## Calculated bulk modulus and estimated Vickers hardness of crystals of space group Cm

Using UPET 0.3.1 and PET-OMat-S, we obtained the bulk modulus and estimated Vickers hardness of 16 crystals of space group Cm, listed in the table that follows.

<table>
<tr><th>crystal</th><th>bulk modulus (GPa)</th><th>estimated Vickers hardness (GPa)</th></tr>
<tr><td>Ga3In4AsP6</td><td>62.52</td><td>5.4</td></tr>
<tr><td>SiGe8SnC2</td><td>70.98</td><td>7.1</td></tr>
<tr><td>Si2GeC2</td><td>155.59</td><td>18.1</td></tr>
<tr><td>Al2GaIn3N6</td><td>143.76</td><td>11.9</td></tr>
<tr><td>InB5P6</td><td>121.72</td><td>12.9</td></tr>
<tr><td>Al5SbAs3P</td><td>65.26</td><td>5.8</td></tr>
<tr><td>GaIn2N3</td><td>132.08</td><td>10.2</td></tr>
<tr><td>AlGa3In2P6</td><td>70.14</td><td>6.1</td></tr>
<tr><td>Si9GeSn2</td><td>71.75</td><td>7.0</td></tr>
<tr><td>Al4In2As3P3</td><td>66.57</td><td>5.6</td></tr>
<tr><td>Si10GeSn</td><td>76.38</td><td>7.9</td></tr>
<tr><td>Si4SnC</td><td>73.31</td><td>6.1</td></tr>
<tr><td>AlGa5Sb4As2</td><td>48.49</td><td>4.6</td></tr>
<tr><td>Si11Sn</td><td>80.25</td><td>8.2</td></tr>
<tr><td>Ga8SbP7</td><td>68.54</td><td>6.5</td></tr>
<tr><td>Al5GaAs4P2</td><td>70.36</td><td>6.3</td></tr>
</table>

Crystals with a higher bulk modulus mostly show a higher estimated Vickers hardness too, although not every pair need follow this. Compare Si4SnC and Ga8SbP7. Si4SnC has the higher bulk modulus, 73.31 GPa against 68.54 GPa, yet the estimated Vickers hardness of Si4SnC, at 6.1 GPa, is lower than the 6.5 GPa of Ga8SbP7. Looking at the estimated Vickers hardness, the largest value belongs to Si2GeC2 (18.1 GPa) and the smallest to AlGa5Sb4As2 (4.6 GPa). Splitting the table, we find a mean estimated Vickers hardness of 5.5 GPa for the 5 crystals that contain arsenic and of 9.3 GPa for all others. Whether all of these crystals can actually be made is not something these calculations can answer, and some of them are purely hypothetical.